Listed here are 17 crystals of four elements together with their effective hole mass and band gap. The calculations used PBE as implemented in GPAW 26.7.0. The crystal structures were relaxed beforehand with r2SCAN. Only the mean atomic mass is not calculated. It is fixed by the formula.

| crystal | hole mass (mₑ) | mean atomic mass (u) | band gap (eV) |
|---|---|---|---|
| Al3Ga2Sb4As (Cm) | 0.1 | 78 | 0.6 |
| AlGaSbP (I-4m2) | 0.1 | 62 | 0.4 |
| ZnGaInTe4 (I-4) | 0.2 | 109 | 1.0 |
| Al2InAsP2 (Cm) | 0.3 | 51 | 1.5 |
| AlB2PN2 (I-4m2) | 0.4 | 18 | 1.1 |
| NbCu3Se2S2 (Cmm2) | 0.7 | 63 | 1.4 |
| CaZrAl2O6 (P4/mmm) | 0.8 | 28 | 1.8 |
| ZnInSiN3 (Cc) | 0.8 | 42 | 1.6 |
| SnPbCl2F2 (P4mm) | 1.2 | 72 | 2.6 |
| Lu2VAsS8 (I-4m2) | 1.2 | 61 | 0.8 |
| SrCaTi2O6 (Amm2) | 1.3 | 32 | 2.1 |
| SnPbBr2F2 (P4mm) | 1.4 | 87 | 2.1 |
| Sr2ScTaO6 (P4/mmm) | 1.5 | 50 | 1.4 |
| Ba3SrTi2O8 (Amm2) | 1.6 | 52 | 1.9 |
| Y2TaNbO8 (P2) | 1.8 | 48 | 3.6 |
| K2LiVS4 (Fddd) | 2.0 | 33 | 1.6 |
| SrMgC2O6 (Pmc2_1) | 2.4 | 23 | 4.3 |

On the whole, band gap follows effective hole mass: where the effective hole mass is larger, the band gap tends to be larger. Compare K2LiVS4 with SnPbCl2F2. K2LiVS4 has the larger effective hole mass, 2.0 mₑ against 1.2 mₑ, and still its band gap of 1.6 eV is smaller than the 2.6 eV of SnPbCl2F2. For the 3 entries that contain gallium, the mean effective hole mass comes to 0.1 mₑ, while the rest come to 1.2 mₑ. With PBE, calculated band gaps tend to fall below measured values. Whether each of these crystals can be made is not settled by such calculations, and some of them exist only on paper.